# Density and effective electron mass across crystals that contain lanthanum

What follows are the calculated density and effective electron mass of 10 crystals that contain lanthanum. The method was PBE, and the program was SIESTA 5.4.2. The calculations did not produce the mean atomic mass. It follows from the formula of each crystal.

\begin{tabular}{lrrr}
\hline
crystal & density (g/cm³) & mean atomic mass (u) & electron mass (mₑ) \\
\hline
CsLaMoO5 (P4/nmm) & 4.8 & 56 & 9.2 \\
LaYTa2O8 (P2) & 7.4 & 60 & 1.8 \\
LaTaO4 (Cmc2\_1) & 7.6 & 64 & 1.5 \\
LaH2F (P4/mmm) & 2.7 & 40 & 0.8 \\
LaScO3 (P2\_1/m) & 4.7 & 46 & 0.8 \\
La2MgO4 (I4/mmm) & 6.3 & 52 & 0.6 \\
LaLuMgO4 (I4mm) & 7.4 & 57 & 0.6 \\
LaAsO4 (Cmc2\_1) & 5.9 & 46 & 0.6 \\
LaMg2TaO6 (C2/m) & 5.6 & 46 & 0.6 \\
LaScPbO4 (I4mm) & 7.1 & 65 & 0.5 \\
\hline
\end{tabular}

Of all the crystals here, CsLaMoO5 has the largest effective electron mass, at 9.2 mₑ. LaScPbO4 has the smallest, at 0.5 mₑ. In this table, the effective electron mass and the density show no clear relation.